Table of densities of states near the Fermi level for crystals of three elements

We look at 17 crystals of three elements in this table. The densities of states near the Fermi level were calculated with LDA, using GPAW. The structures used here come from an earlier relaxation with r2SCAN. No calculation is behind the mean atomic mass. You can read it off the formula.

```
crystal,structure,DOS within 0.2 eV of the Fermi level (states/eV per atom),mean atomic mass (u)
Ta2W4Mo,R-3m,0.40,170.5
TaNbW,Amm2,0.97,152.6
Ni3AuSn2,P6/mmm,0.59,101.7
Hf2SiC,Imm2,0.74,99.3
PbSbS2,P6_3/mmc,0.35,98.3
HfTi5Sn4,P4/m,0.99,89.3
LuGa2Ni2,I4/mmm,0.75,86.4
Ga5GeSn2,P3m1,0.44,82.3
Sc5GeTe4,I4/m,0.66,80.8
NbCo6W,P4/mmm,0.98,78.8
ZnAgN,half-Heusler,0.23,62.4
Al3CuRu,I4mm,0.29,49.1
Ti2SiGe,Pmmm,0.61,49.1
Ti6AlNi,Pm-3,1.37,46.6
VMoN2,Pmma,0.50,43.7
Co2RuSi6,P-3m1,0.35,43.0
ZrCuF6,Fm-3m,0.47,33.6
```

In this table, the density of states near the Fermi level and the mean atomic mass show no clear relation. A similar density of states near the Fermi level does not mean a similar mean atomic mass. TaNbW and NbCo6W show this: 0.97 states/eV per atom and 0.98 states/eV per atom for the density of states near the Fermi level, but 152.6 u and 78.8 u for the mean atomic mass. The 3 crystals that contain titanium have a mean density of states near the Fermi level of 0.99 states/eV per atom. For the others the mean is 0.55 states/eV per atom.